### Results for crystals of two elements: refractive index, volume per atom and band gap

Using VASP at the PBEsol+D3(BJ) level, we obtain the refractive index, volume per atom and band gap of 7 crystals of two elements, listed in the table.

```
crystal    structure  long-wavelength refractive index  volume per atom (Å³)  band gap (eV)
GaP      zinc blende                              3.23                  19.6          1.407
AlP         wurtzite                              2.90                  20.0          1.801
AlP      zinc blende                              2.88                  20.0          1.404
TeO3            R-3c                              2.29                  11.4          1.410
La2O3          P-3m1                              2.22                  15.5          3.779
CaO        rock salt                              1.97                  13.2          3.510
RbBr       CsCl type                              1.77                  31.6          4.284
```

- The table shows a tendency for the refractive index to decrease as the band gap increases.
- A comparison of GaP and AlP (zinc blende) runs against this tendency. GaP has the larger band gap of the two (1.407 eV against 1.404 eV), while its refractive index (3.23) is higher than that of AlP (zinc blende) (2.88).
- Grouping the 3 crystals that contain phosphorus gives a mean refractive index of 3.00. Outside this group the mean is 2.06.